Elemental crystals: Poisson's ratio and transverse speed of sound

This brief covers 6 elemental crystals. The Poisson's ratio and transverse speed of sound in the table come from my rev-vdW-DF2 calculations in VASP.

```
crystal  structure  Poisson's ratio  transverse speed of sound (km/s)
Au             fcc            0.436                              1.06
Cu             fcc            0.342                              2.40
Fe             bcc            0.303                              3.36
Ru             fcc            0.259                              3.90
Ge         diamond            0.223                              2.85
C          diamond            0.076                             12.14
```

As a rule, the Poisson's ratio is lower where the transverse speed of sound is higher, with some exceptions. I note an exception in Fe and Ge. The transverse speed of sound is 3.36 km/s for Fe and 2.85 km/s for Ge, and the Poisson's ratio is 0.303 and 0.223, so the Poisson's ratio of Fe is higher. For transverse speed of sound, the range runs from 1.06 km/s for Au up to 12.14 km/s for C. Averaged over the 3 crystals that have the fcc structure, the transverse speed of sound is 2.45 km/s, against 6.12 km/s for the rest.